## Computed distance to the site's neighbours, maximum gap near the Fermi level and change in volume per atom of point defects in crystals that contain gallium

The table lists distance to the site's neighbours, maximum gap near the Fermi level and change in volume per atom for 11 point defects in crystals that contain gallium. All values were calculated with r2SCAN in GPAW 26.7.0.

| crystal | crystal structure | defect | mean distance to neighbours (Å) | max. gap near the Fermi level (eV) | change in volume (%) |
|---|---|---|---|---|---|
| Al4GaAs5 | Cm | 25% Cd | 2.63 | 1.4 | 3.794 |
| GaAlAs2 | P3m1 | Zn-doped, cell of 36 atoms | 2.45 | 1.2 | -0.201 |
| GaAlP2 | Cm | 25% Ni | 2.22 | 1.1 | -2.877 |
| Ga2GeS | I-42d | As-doped, cell of 32 atoms | 2.47 | 1.0 | 0.890 |
| Al2GaIn2Sb5 | Imm2 | 10% Sn | 2.66 | 0.8 | 0.055 |
| AlGaInAs3 | Imm2 | 16.7% Se | 2.65 | 0.7 | 2.906 |
| AlGa2Sb3 | Cm | 16.7% Te | 2.76 | 0.6 | 2.417 |
| Al4GaSb2As3 | Imm2 | Pb-doped, cell of 30 atoms | 2.82 | 0.6 | 2.651 |
| Ga3AlAs4 | Cm | 25% Se | 2.54 | 0.5 | 2.910 |
| AlGa5As5P | P3m1 | 20% Te | 2.71 | 0.5 | 6.033 |
| AlGaInSb3 | Cm | Sn-doped, cell of 24 atoms | 2.87 | 0.2 | 0.976 |

Maximum gap near the Fermi level ranges from 0.2 eV for Sn-doped AlGaInSb3 up to 1.4 eV for Al4GaAs5 with 25% Cd. As a rule, the entries with a larger distance to the site's neighbours are those with a smaller maximum gap near the Fermi level. Compare Al2GaIn2Sb5 with 10% Sn with Ga3AlAs4 with 25% Se. Al2GaIn2Sb5 with 10% Sn has the larger distance to the site's neighbours, 2.66 Å against 2.54 Å, and still its maximum gap near the Fermi level of 0.8 eV is larger than the 0.5 eV of Ga3AlAs4 with 25% Se.